Crystals that contain indium: calculated formation energy and density of states near the Fermi level

This table collects calculated formation energy and density of states near the Fermi level for 12 crystals that contain indium, obtained with PBE in VASP.

```
crystal            formation energy (eV/atom)  DOS within 0.2 eV of the Fermi level (states/eV per atom)
InB3P4 (R3m)                            −0.15                                                       0.20
InBC (P-6m2)                             0.42                                                       0.26
In6SiS (P-6m2)                           0.13                                                       0.42
La2InAu2Ge (P3m1)                       −0.76                                                       0.66
In3Pb2 (C2/m)                            0.00                                                       0.49
InNi (CsCl type)                        −0.10                                                       0.47
Sr2LaIn (Heusler)                        0.03                                                       1.57
InNi (P6/mmm)                           −0.19                                                       0.55
Mn6InSn (P-6m2)                          0.20                                                       1.09
HfIn2CdO6 (P-6m2)                       −1.79                                                       0.11
CaZrIn3Sn3 (P4mm)                       −0.25                                                       0.50
Nb2InCoS2 (Pm)                          −0.45                                                       0.53
```

Of all entries, InBC has the highest formation energy, 0.42 eV/atom, and HfIn2CdO6 the lowest, −1.79 eV/atom. Sorting by formation energy gives no clear order in density of states near the Fermi level.